The table lists mean nearest-neighbour distance and Fermi velocity for 6 crystals that contain calcium. I calculated all values with LDA in VASP.

| crystal | structure | mean nearest-neighbour distance (Å) | mean Fermi velocity (×10⁵ m/s) |
|---|---|---|---|
| CaTl | CsCl type | 3.253 | 9.25 |
| CaMg2 | I4/mmm | 3.147 | 6.37 |
| CaHfPt2 | Amm2 | 2.735 | 4.60 |
| CaSn | Cmcm | 3.030 | 4.14 |
| Ca2P | R-3m | 2.776 | 2.75 |
| Ca2O | R-3m | 2.400 | 2.40 |

Of all entries, CaTl has the largest mean nearest-neighbour distance (3.253 Å) and Ca2O the smallest (2.400 Å). The mean nearest-neighbour distance and the Fermi velocity tend to rise together in this table. Compare CaSn and CaHfPt2. The mean nearest-neighbour distance of CaSn is larger (3.030 Å against 2.735 Å), but its Fermi velocity, 4.14 ×10⁵ m/s, is lower than that of CaHfPt2, 4.60 ×10⁵ m/s.